### Crystals with the rock-salt structure: lattice parameter a and bulk modulus

The table below gives the lattice parameter a and bulk modulus of 9 crystals with the rock-salt structure, calculated with PBE+rVV10L in VASP.

```
crystal   a (Å)  bulk modulus (GPa)
SnC      4.7812              140.32
InN      4.6918              165.74
SnAs     5.7737               69.02
TiN      4.2391              286.91
AlN      4.0634              254.94
SnSb     6.1536               55.47
InAs     5.7210               65.50
ScN      4.5062              204.21
SnP      5.5661               79.29
```

At 6.1536 Å, the lattice parameter a of SnSb exceeds that of every other entry, and at 4.0634 Å, the lattice parameter a of AlN is below all the rest. Taken as a whole, the table suggests that a lower bulk modulus usually accompanies a larger lattice parameter a. An exception is SnAs compared with InAs: although the lattice parameter a of SnAs is larger (5.7737 Å against 5.7210 Å), its bulk modulus is higher (69.02 GPa against 65.50 GPa).